### Calculated density, elastic constant C12 and formation energy of crystals of space group P3m1 that contain lead

The values below are density, elastic constant C12 and formation energy of 11 crystals of space group P3m1 that contain lead, computed with PET-OMat-S as implemented in UPET. Mean atomic masses are taken from the formulas, while all other values are calculated.

| crystal | mean atomic mass (u) | density (g/cm³) | C12 (GPa) | formation energy (eV/atom) |
|---|---|---|---|---|
| Si5PbC6 | 34.97 | 5.0 | 77.43 | 0.177 |
| Si4SnPbC4 | 48.63 | 5.3 | 62.29 | 0.290 |
| VSnPbC | 97.22 | 7.6 | 42.13 | 0.726 |
| AlPbP | 88.39 | 5.6 | 35.12 | -0.225 |
| ZnCdPbSe3 | 103.65 | 5.6 | 34.55 | -0.524 |
| ZnHgPbSe3 | 118.35 | 6.3 | 33.74 | -0.381 |
| Ge5Pb3 | 123.09 | 6.6 | 29.36 | 0.222 |
| Ge7Pb | 89.45 | 5.7 | 28.24 | 0.108 |
| Si2SnPb5 | 151.36 | 7.0 | 25.78 | 0.328 |
| Sn2PbTe2Se | 129.80 | 6.7 | 19.26 | -0.381 |
| CdPbTe2 | 143.70 | 5.7 | 18.84 | -0.332 |

The elastic constant C12 ranges from 18.84 GPa for CdPbTe2 to 77.43 GPa for Si5PbC6. The elastic constant C12 generally runs against the mean atomic mass: a higher mean atomic mass mostly comes with a lower elastic constant C12. ZnCdPbSe3 has a higher mean atomic mass than Ge7Pb (103.65 u against 89.45 u), yet its elastic constant C12 is higher: 34.55 GPa against 28.24 GPa. Averaged over the 3 crystals that contain carbon, the elastic constant C12 is 60.62 GPa, compared with 28.11 GPa for the rest.